For 7 crystals that contain niobium, the elastic constant C33 and shear modulus given below were calculated with SevenNet-0, using SevenNet. The mean atomic mass is determined by the formula and requires no calculation.

| crystal | C33 (GPa) | shear modulus (GPa) | mean atomic mass (u) |
|---|---|---|---|
| Na2TaNbO6 (P4/mmm) | 406 | 97.06 | 42 |
| Nb3MoN4 (P-6m2) | 387 | 67.00 | 54 |
| TaNb3CN3 (P3m1) | 334 | 25.69 | 64 |
| BaNaNb2O6 (P4/mmm) | 323 | 83.69 | 44 |
| Ta2NbVC2 (P3m1) | 311 | 66.60 | 88 |
| YNbInC (P6_3mc) | 190 | 36.29 | 77 |
| BaNbMnP2 (I-4m2) | 111 | 27.35 | 69 |

- The elastic constant C33 is highest for Na2TaNbO6, at 406 GPa, and lowest for BaNbMnP2, at 111 GPa.
- In general, the mean atomic mass is lower where the elastic constant C33 is higher.
- Although Ta2NbVC2 has a higher elastic constant C33 than BaNbMnP2 (311 GPa and 111 GPa), its mean atomic mass of 88 u is higher than the 69 u of BaNbMnP2.
- Among the crystals, the 3 that contain tantalum average 350 GPa in elastic constant C33, against 253 GPa for the remainder.